Crystals that contain strontium: volume per atom, density and maximum atomic spin moment

Each row gives one of 6 crystals that contain strontium, with the volume per atom, density and maximum atomic spin moment calculated with HSE06 in the unnamed code.

```json
[
  {"crystal": "SrReTeO6", "structure": "P312", "volume per atom (Å³)": 14.7, "density (g/cm³)": 6.226, "max. spin moment of an atom (μB)": 0.7},
  {"crystal": "SrCuO2", "structure": "Cmcm", "volume per atom (Å³)": 13.9, "density (g/cm³)": 5.457, "max. spin moment of an atom (μB)": 0.7},
  {"crystal": "BaSrCo4O6", "structure": "C2/m", "volume per atom (Å³)": 14.0, "density (g/cm³)": 5.512, "max. spin moment of an atom (μB)": 0.9},
  {"crystal": "SrCo2O3", "structure": "Cmmm", "volume per atom (Å³)": 13.1, "density (g/cm³)": 5.361, "max. spin moment of an atom (μB)": 0.9},
  {"crystal": "SrRuO3", "structure": "cubic perovskite", "volume per atom (Å³)": 12.0, "density (g/cm³)": 6.543, "max. spin moment of an atom (μB)": 1.2},
  {"crystal": "Sr3Ru2O7", "structure": "I4/mmm", "volume per atom (Å³)": 13.0, "density (g/cm³)": 6.165, "max. spin moment of an atom (μB)": 1.3}
]
```

The largest volume per atom is found for SrReTeO6 and the smallest for SrRuO3, with 14.7 Å³ and 12.0 Å³. As a rule, the volume per atom is smaller where the maximum atomic spin moment is larger, with some exceptions. BaSrCo4O6 has a larger maximum atomic spin moment than SrCuO2 (0.9 μB against 0.7 μB). Its volume per atom, at 14.0 Å³, is nevertheless larger than the 13.9 Å³ of SrCuO2.